**Calculated work function and surface energy of films that contain iridium**

Here we compare 9 films that contain iridium. For each one the table gives the work function and surface energy. The values come from r2SCAN calculations in VASP.

```
crystal	crystal structure	film	work function (eV)	surface energy (J/m²)
PdIrGe2(010)	Pmc2_1	18.6 Å	4.386	1.58
In2Ir(110)	antifluorite	11.2 Å	4.389	1.09
CoIrSiGe(100)	P2_1	18.4 Å	4.599	1.66
PtIrSi2(100)	Pmn2_1	5.3 Å	4.918	2.01
NiIrSi2(100)	Pmn2_1	6.9 Å	4.951	2.18
CuIr(11-20)	R-3m	5.3 Å	5.000	2.49
Ir3W(10-10)	P6_3/mmc	4.8 Å	5.013	3.07
IrSi2(111)	fluorite	13.1 Å	5.061	1.17
NiIrSi4(11-20)	R-3m	7.8 Å	5.071	1.43
```

PdIrGe2(010) shows the smallest work function, 4.386 eV. NiIrSi4(11-20) shows the largest, 5.071 eV. In this table the surface energy and the work function show no clear relation.